Here are 15 crystals that contain magnesium with their density of states near the Fermi level and Fermi velocity, calculated with PBE using CP2K 2026.2. Unlike the other columns, the mean atomic mass is simply worked out from the formula.

```
crystal,structure,DOS within 0.2 eV of the Fermi level (states/eV per atom),mean atomic mass (u),mean Fermi velocity (×10⁵ m/s)
MgW,Cmmm,0.55,104.07,5.15
LiMgHgPd,F-43m,0.35,84.56,9.58
YMgScOs,F-43m,0.66,87.10,4.11
MgPtAs2,R3m,0.59,92.31,4.56
MgZrAs2,R-3m,0.20,66.34,5.66
MgZr3,Cu3Au type,1.10,74.49,2.53
Mg3Sn,Cu3Au type,0.39,47.91,11.05
MgFeO2,P4/mmm,0.40,28.04,4.04
MgNb,CsCl type,1.16,58.61,3.29
MgNiH2,P4/mmm,0.18,21.25,7.66
MgAg3,Cmmm,0.28,86.98,11.28
MgSc2Tl,Heusler,1.02,79.65,2.08
MgHgTeSe,P4/mmm,0.28,107.87,7.08
Li2MgCd,Heusler,0.36,37.65,9.74
MgCuO2,P-6m2,0.44,29.96,2.97
```

The highest Fermi velocity belongs to MgAg3 (11.28 ×10⁵ m/s), while MgSc2Tl has the lowest (2.08 ×10⁵ m/s). Broadly speaking, a crystal with a higher Fermi velocity has a lower density of states near the Fermi level, but the pattern is not strict. Mg3Sn doesn't follow this. Its Fermi velocity is higher than that of MgZrAs2 (11.05 ×10⁵ m/s against 5.66 ×10⁵ m/s), yet its density of states near the Fermi level, 0.39 states/eV per atom, is higher than the 0.20 states/eV per atom of MgZrAs2. Comparing YMgScOs with MgCuO2 also breaks the pattern. With 4.11 ×10⁵ m/s, YMgScOs has the higher Fermi velocity of the two (against 2.97 ×10⁵ m/s for MgCuO2), while its density of states near the Fermi level of 0.66 states/eV per atom is higher than the 0.44 states/eV per atom of MgCuO2.